**Density of states near the Fermi level and mean nearest-neighbour distance in a set of crystals that contain silicon**

This brief collects calculated values of density of states near the Fermi level and mean nearest-neighbour distance for 8 crystals that contain silicon. All calculations were done with PBE in VASP.

```
crystal            DOS within 0.2 eV of the Fermi level (states/eV per atom)  mean nearest-neighbour distance (Å)
Li2MgSiO4 (P-3m1)                                                        0.5                                1.819
Si5GeC2 (Cmm2)                                                           0.1                                2.081
VCo2Ni2Si3 (Pm)                                                          0.5                                2.294
TaWSi2 (P-6m2)                                                           0.5                                2.565
HgSiBiAs (R3m)                                                           0.6                                2.616
PrAg2Si2 (I4/mmm)                                                        1.3                                2.622
TaWSi4 (Cmmm)                                                            0.2                                2.661
SrZn2Si2 (Imm2)                                                          0.2                                2.672
```

The mean nearest-neighbour distance ranges from 1.819 Å for Li2MgSiO4 to 2.672 Å for SrZn2Si2. Knowing the density of states near the Fermi level of a crystal here says little about its mean nearest-neighbour distance.